**Calculated minimum optical phonon frequency, density and maximum zone-centre phonon frequency without LO shift for crystals of space group P2/m**

This page collects 11 crystals of space group P2/m together with their minimum optical phonon frequency, density and maximum zone-centre phonon frequency without LO shift, which we calculated with SevenNet-l3i5 using SevenNet.

| crystal | min. optical phonon at Γ (cm⁻¹) | density (g/cm³) | max. phonon at Γ, no LO shift (cm⁻¹) |
|---|---|---|---|
| MnWB8 | 130 | 6.6 | 933 |
| Hf2TiMoO8 | -243 | 7.2 | 744 |
| ScGaSnO5 | 58 | 5.0 | 719 |
| TiNb2RuO8 | 60 | 5.5 | 670 |
| InCu7O4 | 49 | 6.3 | 616 |
| GaCd4CuO6 | -124 | 7.4 | 540 |
| TiMo3N4 | -108 | 8.1 | 534 |
| Al6CoCu4Rh | -58 | 5.8 | 455 |
| CoNiRu2 | 61 | 10.5 | 282 |
| FeCoNi | 75 | 8.5 | 250 |
| FeNiPt2 | -34 | 15.2 | 230 |

Sorting the table by maximum zone-centre phonon frequency without LO shift shows the density mostly falling, so crystals with a higher maximum zone-centre phonon frequency without LO shift usually have a lower density. One exception to this is MnWB8, which has a higher maximum zone-centre phonon frequency without LO shift than TiNb2RuO8 (933 cm⁻¹ against 670 cm⁻¹), yet its density of 6.6 g/cm³ is higher than the 5.5 g/cm³ of TiNb2RuO8. For the 3 crystals that contain nickel, the density averages 11.4 g/cm³, whereas the other crystals come to 6.5 g/cm³ on average.

The phonon frequencies below follow the usual convention of writing imaginary values as negative ones, which means that a structure with a negative entry is not stable in this form.